## Progress table: Fermi velocity and density of states near the Fermi level of crystals of two elements

The table below lists the Fermi velocity and density of states near the Fermi level I have calculated so far for 10 crystals of two elements, using r2SCAN in the unnamed code. The crystal structures used here had already been relaxed with PBEsol before I ran these calculations. The column of mean atomic mass is derived from the formula of each crystal rather than calculated.

| crystal | mean Fermi velocity (×10⁵ m/s) | DOS within 0.2 eV of the Fermi level (states/eV per atom) | mean atomic mass (u) |
|---|---|---|---|
| AlCu3 (Fm-3m) | 12.290 | 0.25 | 54.4 |
| CuS (NiAs type) | 4.689 | 0.69 | 47.8 |
| Ga3Au (Amm2) | 11.140 | 0.32 | 101.5 |
| GdS (rock salt) | 7.643 | 0.51 | 94.7 |
| VB2 (P6/mmm) | 5.199 | 0.37 | 24.2 |
| Ni3Pd (Cmmm) | 3.269 | 0.90 | 70.6 |
| CrB (Cmcm) | 3.649 | 0.60 | 31.4 |
| Ni3Pd (Pmmm) | 2.810 | 1.19 | 70.6 |
| Ti3Sn (Fm-3m) | 2.688 | 0.52 | 65.6 |
| HfF2 (I4/mmm) | 3.757 | 0.52 | 72.2 |

Among these results, Ti3Sn has the lowest Fermi velocity (2.688 ×10⁵ m/s) and AlCu3 the highest Fermi velocity (12.290 ×10⁵ m/s). As far as I can see, the Fermi velocity tends to run against the density of states near the Fermi level: where the density of states near the Fermi level is higher, the Fermi velocity is usually lower. I note an exception in CuS compared with Ti3Sn: its density of states near the Fermi level is higher (0.69 states/eV per atom versus 0.52 states/eV per atom), while its Fermi velocity is higher (4.689 ×10⁵ m/s versus 2.688 ×10⁵ m/s). I compared GdS and Ti3Sn, whose density of states near the Fermi level is almost the same at 0.51 states/eV per atom and 0.52 states/eV per atom. Their Fermi velocity, however, is clearly different, 7.643 ×10⁵ m/s for the first and 2.688 ×10⁵ m/s for the second.